**Results for crystals of space group Cm that contain fluorine: band gaps**

I've put the band gaps of 6 crystals of space group Cm that contain fluorine into the table below. The figures come from r2SCAN calculations run in VASP. For the geometries, I used structures that had been relaxed with PBE beforehand. The mean atomic mass follows from the formula alone and needs no calculation of this kind.

```
crystal     band gap (eV)  mean atomic mass (u)
KScZn2F8             4.76                 30.57
KScCd2F8             4.26                 38.40
Ba2Ti2N3F3           0.00                 46.94
KScHg2F8             2.40                 53.10
Ba2Sn2N3F3           0.00                 61.11
Sb4As2PNF2           0.28                 71.99
```

Broadly, the higher the mean atomic mass, the smaller the band gap, though the rule is not strict. The trend breaks down for Sb4As2PNF2 and Ba2Ti2N3F3. Although Sb4As2PNF2 has the higher mean atomic mass of the two (71.99 u and 46.94 u), its band gap is larger than that of Ba2Ti2N3F3 (0.28 eV and 0.00 eV). In KScZn2F8 4.76 eV, KScCd2F8 4.26 eV, KScHg2F8 2.40 eV, where only one element moves down its group, the band gap goes down steadily. The 3 crystals that contain potassium have a mean band gap of 3.81 eV, compared with 0.09 eV for the rest. These results don't show whether each crystal can be made, and a few of them have only ever existed on paper.